For 6 crystals of three elements the calculated volume per atom and density are given below. The calculations used PBEsol+D3(BJ) and were run in the unnamed code.

| crystal | volume per atom (Å³) | density (g/cm³) |
|---|---|---|
| AlInO3 (R32) | 10.413 | 6.053 |
| ScGaO3 (R32) | 10.466 | 5.162 |
| GaInO3 (R32) | 11.014 | 7.012 |
| WMoS4 (P-6m2) | 16.412 | 6.881 |
| Hg4TeS3 (P-43m) | 26.642 | 7.995 |
| Hg2TeS (P-4m2) | 28.743 | 8.100 |

In most pairs of crystals, the one with the higher density also has the larger volume per atom. The tendency does not hold for AlInO3 and ScGaO3. Although AlInO3 has the higher density, 6.053 g/cm³ compared with 5.162 g/cm³, its volume per atom of 10.413 Å³ is smaller than the 10.466 Å³ of ScGaO3. Density is simply mass per atom over volume per atom. In practical units, with u for the mass and Å³ for the volume, the quotient times 1.6605 is the density in g/cm³. For the 3 entries that contain sulfur, the mean density is 7.659 g/cm³. The remaining entries give 6.076 g/cm³. The highest density in the table belongs to Hg2TeS (8.100 g/cm³), the lowest to ScGaO3 (5.162 g/cm³).